This table gives density of states near the Fermi level and Fermi velocity for 11 crystals of three elements. Calculations done in FLEUR at the PBEsol level. Relaxation was done separately, with r2SCAN. The mean atomic mass column comes from the formula, not from the calculations.

| crystal | DOS within 0.2 eV of the Fermi level (states/eV per atom) | mean Fermi velocity (×10⁵ m/s) | mean atomic mass (u) |
|---|---|---|---|
| MnAlRu2 (Heusler) | 0.3 | 3.1 | 71 |
| LiIr2Sn (Heusler) | 0.3 | 9.2 | 128 |
| Ti2SiGe (Pmmm) | 0.6 | 3.6 | 49 |
| GePb2C (R3m) | 0.2 | 5.6 | 125 |
| ZnPbTe2 (R-3m) | 0.2 | 5.7 | 132 |
| BaZn2Ni (R3m) | 0.7 | 4.5 | 82 |
| Hg2PCl (P3m1) | 0.2 | 3.7 | 117 |
| Mg2AuSn (F-43m) | 0.5 | 9.6 | 91 |
| MoSiC2 (R3m) | 0.4 | 3.1 | 37 |
| BaZrN2 (R-3m) | 0.2 | 2.8 | 64 |
| VMoN2 (P-6m2) | 0.5 | 4.3 | 44 |

Sorting by Fermi velocity roughly sorts by mean atomic mass too. A higher Fermi velocity mostly goes with a higher mean atomic mass. VMoN2 and MnAlRu2 go against this. Fermi velocity: 4.3 ×10⁵ m/s for VMoN2, 3.1 ×10⁵ m/s for MnAlRu2. Mean atomic mass: 44 u for VMoN2, 71 u for MnAlRu2. So VMoN2 has the higher Fermi velocity but the lower mean atomic mass. Mg2AuSn has the highest Fermi velocity in the table, 9.6 ×10⁵ m/s. BaZrN2 has the lowest, 2.8 ×10⁵ m/s.